The unnamed code was used with LDA to calculate band gap and electron affinity. The calculations cover 7 films that contain silicon. The table below gives the results.

\begin{tabular}{lrrrr}
\hline
crystal & crystal structure & film & band gap (eV) & electron affinity (eV) \\
\hline
SiO2(001) & rutile & 8.0 Å & 2.667 & 4.277 \\
SiS2(110) & I-42d & 9.5 Å & 2.237 & 4.546 \\
SnSiO4(010) & Cmmm & 6.4 Å & 1.794 & 6.021 \\
SiGe3(11-20) & R3m & 9.8 Å, H-capped & 0.867 & 3.635 \\
SiGe(110) & zinc blende & 11.8 Å, H-capped & 0.855 & 3.696 \\
Si3Ge2(001) & C2/m & 16.1 Å, H-capped & 0.791 & 3.971 \\
Mg4SiGe(101) & P4/mmm & 7.2 Å & 0.589 & 2.959 \\
\hline
\end{tabular}

In this table, a larger electron affinity tends to go with a larger band gap. The tendency has exceptions. The tendency does not hold for every pair. For SnSiO4(010), the electron affinity is larger than for SiO2(001) (6.021 eV and 4.277 eV), but the band gap is smaller (1.794 eV and 2.667 eV). Consider the 4 crystals that contain germanium. Their band gap averages 0.775 eV. The remaining crystals average 2.233 eV.